# Mean nearest-neighbour distance and density of states near the Fermi level across a set of crystals of space group I4/mmm

None of the values in this table are measured. The mean nearest-neighbour distance and density of states near the Fermi level of these 11 crystals of space group I4/mmm come from LDA calculations carried out in Quantum ESPRESSO 7.5. One column is not a result of the calculations at all: the mean atomic mass is given by the formula.

<table>
<tr><th>crystal</th><th>mean nearest-neighbour distance (Å)</th><th>mean atomic mass (u)</th><th>DOS within 0.2 eV of the Fermi level (states/eV per atom)</th></tr>
<tr><td>HfH2</td><td>2.0168</td><td>60</td><td>0.164</td></tr>
<tr><td>V2Sn</td><td>2.5917</td><td>74</td><td>0.657</td></tr>
<tr><td>TiGe3</td><td>2.6680</td><td>66</td><td>0.603</td></tr>
<tr><td>CsZn2Al2</td><td>2.8014</td><td>64</td><td>0.602</td></tr>
<tr><td>CaNi2Ge2</td><td>2.4644</td><td>61</td><td>0.600</td></tr>
<tr><td>LiNi2P2</td><td>2.2993</td><td>37</td><td>0.478</td></tr>
<tr><td>Hf2TaC3</td><td>2.2310</td><td>96</td><td>0.219</td></tr>
<tr><td>LaOs2Si2</td><td>2.5489</td><td>115</td><td>0.486</td></tr>
<tr><td>ZrPd2Si2</td><td>2.4516</td><td>72</td><td>0.533</td></tr>
<tr><td>V2Al</td><td>2.5210</td><td>43</td><td>0.885</td></tr>
<tr><td>Ti2Nb2CN3</td><td>2.1308</td><td>42</td><td>0.405</td></tr>
</table>

On the whole, mean nearest-neighbour distance and density of states near the Fermi level move in the same direction here. Crystals with a larger mean nearest-neighbour distance mostly show a higher density of states near the Fermi level. A counterexample is CsZn2Al2, which has a larger mean nearest-neighbour distance than V2Al (2.8014 Å against 2.5210 Å) and still a density of states near the Fermi level that is lower (0.602 states/eV per atom against 0.885 states/eV per atom). Take LaOs2Si2 and V2Al. Their mean nearest-neighbour distances are close, 2.5489 Å and 2.5210 Å, while their densities of states near the Fermi level are clearly apart, 0.486 states/eV per atom and 0.885 states/eV per atom. Of all the crystals listed, CsZn2Al2 has the largest mean nearest-neighbour distance (2.8014 Å) and HfH2 the smallest (2.0168 Å).